## Mean nearest-neighbour distance and density of crystals that contain gallium

The table below lists mean nearest-neighbour distance and density for 13 crystals that contain gallium. These are calculated values, obtained with PBEsol using VASP 6.6.1. The mean atomic mass is listed for reference. It is fixed by the formula rather than computed.

```
crystal                mean nearest-neighbour distance (Å)  density (g/cm³)  mean atomic mass (u)
La2Al3Ga3Pt4 (P6/mmm)                                 2.69           10.272                112.35
Ga4InBi3P2 (R3m)                                      2.53            6.448                108.26
AlGa2InBi2As2 (Pm)                                    2.56            6.214                106.13
GaIn4Sb4P (Imm2)                                      2.66            5.551                104.70
GaCuHg2S4 (I-4)                                       2.34            6.373                 82.84
LaMgGa (P-6m2)                                        2.96            5.205                 77.65
AlGa2In2As5 (P1)                                      2.49            5.166                 77.07
GaAlAs2 (P4/mmm)                                      2.64            5.559                 61.64
GaB2As3 (P3m1)                                        2.12            5.329                 52.68
LiGaC (half-Heusler)                                  2.14            4.907                 29.56
Zn2Al3GaO8 (Cm)                                       1.90            4.825                 29.24
AlGaO3 (Pm)                                           1.90            4.963                 28.94
Sc2Al2GaN5 (Imm2)                                     1.94            3.903                 28.36
```

Looking at the density, the range runs from 3.903 g/cm³ for Sc2Al2GaN5 up to 10.272 g/cm³ for La2Al3Ga3Pt4. On the whole, the density rises along with the mean atomic mass: where the mean atomic mass is higher, the density is usually higher too. LaMgGa and GaAlAs2 are a case where the trend breaks. Although LaMgGa has the higher mean atomic mass, at 77.65 u versus 61.64 u, its density is lower, at 5.205 g/cm³ versus 5.559 g/cm³. Heavier atoms do not make LaMgGa denser here, because they take up more room than those of GaAlAs2: 24.8 Å³ per atom against 18.4 Å³. Density is mean atomic mass over volume per atom, and in this case the larger volume wins out.